### Films with (100) faces that contain phosphorus: electron affinity, mean nearest-neighbour distance and minimum direct gap

This table holds calculated electron affinity, mean nearest-neighbour distance and minimum direct gap for 9 films with (100) faces that contain phosphorus. The method is PBE, the unnamed program.

| crystal | crystal structure | film | electron affinity (eV) | mean nearest-neighbour distance (Å) | minimum direct gap (eV) |
|---|---|---|---|---|---|
| AuPS4(100) | I-4 | 6.6 Å | 5.122 | 2.1191 | 1.28 |
| Al4GaP5(100) | Imm2 | 5.8 Å | 5.099 | 2.3549 | 0.64 |
| AlGa2P3(100) | Imm2 | 11.7 Å | 4.221 | 2.3611 | 1.50 |
| AlIn2SbP2(100) | Imm2 | 10.5 Å | 4.109 | 2.5238 | 0.90 |
| BeCdSn2P4(100) | I-4 | 8.5 Å | 4.076 | 2.3473 | 0.82 |
| Li3PSe2S2(100) | P-42_1m | 15.4 Å | 4.059 | 2.2710 | 1.89 |
| Ga6Sb2AsP3(100) | C2 | 12.3 Å | 4.028 | 2.4395 | 0.85 |
| In5AsP4(100) | Imm2 | 4.2 Å | 3.574 | 2.5255 | 1.77 |
| Ca4P2O(100) | I4/mmm | 4.5 Å | 1.981 | 2.5474 | 1.11 |

The minimum direct gap is largest for Li3PSe2S2(100) and smallest for Al4GaP5(100), at 1.89 eV and 0.64 eV. Sorting by electron affinity leaves the minimum direct gap without any clear pattern. The electron affinity hardly differs between Li3PSe2S2(100) (4.059 eV) and Ga6Sb2AsP3(100) (4.028 eV), while the minimum direct gap does (1.89 eV against 0.85 eV).